Point defects in crystals that contain strontium: maximum atomic spin moment and gap between filled and empty levels

The table lists maximum atomic spin moment and gap between filled and empty levels for 8 point defects in crystals that contain strontium, calculated with PBE in VASP. Before this step, each structure was relaxed with PBEsol.

```
crystal      crystal structure                                                             defect  max. spin moment of an atom (μB)  gap between filled and empty levels (eV)
Ba3Sr3P4O16               C2/m                                         Cl-doped, cell of 26 atoms                               0.3                                     1.092
Sr2MnO4                 I4/mmm                                   O interstitial, cell of 29 atoms                               2.5                                     0.426
Sr2NCl                    R-3m  C-doped, +1% biaxial strain in the (0001) plane, cell of 28 atoms                               0.3                                     0.301
SrBi2Te4                     –                                Bi vacancy, sheet, cell of 27 atoms                               0.4                                     0.250
SrTiO3                  P4/mmm                     8.33% N, +1% biaxial strain in the (001) plane                               0.4                                     0.000
SrCrO4                  P2_1/c                                          Y-doped, cell of 24 atoms                               0.5                                     0.000
BaSr2O3                  P-3m1                                       Sr vacancy, cell of 23 atoms                               0.2                                     0.000
Sr2LaRuO6                  R-3                                         Hf-doped, cell of 40 atoms                               1.9                                     0.000
```

Gap between filled and empty levels and maximum atomic spin moment show no clear relation in this table.